**Computed minimum direct gap, static permittivity and refractive index, crystals of two elements**

For 7 crystals of two elements, the table shows minimum direct gap, static permittivity and refractive index. These are results of PBEsol calculations run in VASP.

| crystal | structure | minimum direct gap (eV) | static relative permittivity | long-wavelength refractive index |
|---|---|---|---|---|
| Y2Se3 | P-3m1 | 1.499 | 22.72 | 3.00 |
| ScP | zinc blende | 1.506 | 12.98 | 2.91 |
| Ga2O3 | P3_121 | 1.685 | 10.73 | 1.89 |
| CsH | rock salt | 2.048 | 9.75 | 1.82 |
| CsAu | CsCl type | 1.308 | 9.64 | 2.47 |
| CaBr2 | rutile | 4.354 | 7.66 | 1.80 |
| SiO2 | Fd-3m | 5.480 | 3.80 | 1.44 |

- As a rule, though with exceptions, a crystal with a higher refractive index here has a smaller minimum direct gap.
- Not every pair follows the tendency. Y2Se3 has a higher refractive index than CsAu (3.00 and 2.47), but its minimum direct gap is larger (1.499 eV and 1.308 eV).
- SiO2 has the largest minimum direct gap in the table, at 5.480 eV, and CsAu the smallest, at 1.308 eV.